The table holds the band gap and ionisation energy of 6 sheets that contain hafnium. All values are my own calculations with PBE+D3(BJ), run in GPAW.

\begin{tabular}{lrrr}
\hline
crystal & form & band gap (eV) & ionisation energy (eV) \\
\hline
Hf2SnSe3S3 & 2 layers & 0.35 & 5.880 \\
ZrHfS4 & 4 layers & 0.95 & 6.308 \\
Zr2Hf2Se3S5 & 2 layers & 0.56 & 5.829 \\
Zr3HfSe8 & single layer & 0.87 & 5.871 \\
HfO2 & 3 layers & 4.67 & 7.828 \\
HfS2 & parallel, S over Hf & 1.05 & 6.327 \\
\hline
\end{tabular}

The band gap ranges from 0.35 eV for Hf2SnSe3S3 to 4.67 eV for HfO2. As a rule, a larger band gap goes with a higher ionisation energy in this table. Compare Zr2Hf2Se3S5 with Hf2SnSe3S3: the first has the larger band gap (0.56 eV against 0.35 eV) and still the lower ionisation energy (5.829 eV against 5.880 eV). I get a mean band gap of 0.59 eV for the 3 crystals that contain selenium and 2.22 eV for the remaining ones.